# Films that contain oxygen and their ionisation energy, electron affinity and minimum direct gap

This table covers 16 films that contain oxygen. It shows the ionisation energy, electron affinity and minimum direct gap of each. The values were computed with LDA, using VASP. Before these calculations, the structures had been relaxed with PBE.

| crystal | crystal structure | film | ionisation energy (eV) | electron affinity (eV) | minimum direct gap (eV) |
|---|---|---|---|---|---|
| CO2(100) | P4_12_12 | 4.1 Å | 8.363 | 3.7 | 4.7 |
| KCaCO3F(11-20) | P-6m2 | 5.2 Å | 5.923 | 2.0 | 3.9 |
| ZrO2(100) | P4_2/nmc | 16.3 Å | 6.047 | 2.7 | 3.4 |
| TiO2(010) | Pnma | 5.7 Å | 8.128 | 4.8 | 3.3 |
| MgSiO3(11-20) | R3c | 9.8 Å | 6.859 | 3.6 | 3.3 |
| HfO2(110) | I4_1/amd | 7.1 Å | 6.291 | 3.0 | 3.2 |
| Na4ZrCO6(100) | C2 | 14.0 Å | 4.750 | 1.8 | 3.1 |
| Sr2ZrTiO6(100) | I4/m | 11.4 Å | 6.401 | 3.6 | 2.8 |
| ScTaO4(001) | P2/c | 5.1 Å | 7.163 | 4.4 | 2.8 |
| Li2Nb2SO5(10-11) | – | 9 Å, S at the surface | 7.156 | 4.8 | 2.5 |
| Ga2O3(100) | C2/m | 12.1 Å | 7.394 | 5.5 | 1.9 |
| SnO2(100) | I-4 | 10.0 Å | 8.266 | 6.5 | 1.7 |
| SiO2(010) | Cc | 13.2 Å | 6.885 | 5.4 | 1.5 |
| ScInCdO4(11-20) | R3m | 8.7 Å | 5.847 | 4.5 | 1.4 |
| NaAuO2(100) | C2/m | 6.0 Å | 6.010 | 5.0 | 1.3 |
| InCuO2(11-20) | P6_3/mmc | 8.4 Å | 5.060 | 4.9 | 0.2 |

The largest minimum direct gap belongs to CO2(100), with 4.7 eV. The smallest belongs to InCuO2(11-20), with 0.2 eV. Crystals with a larger minimum direct gap mostly have a smaller electron affinity. This is a tendency, not a strict rule. Compare CO2(100) with Na4ZrCO6(100). The minimum direct gap is larger for CO2(100), at 4.7 eV against 3.1 eV. The electron affinity of CO2(100), 3.7 eV, is nevertheless larger than that of Na4ZrCO6(100), 1.8 eV. 3 crystals contain carbon. Their mean minimum direct gap is 3.9 eV. The mean for the others is 2.3 eV.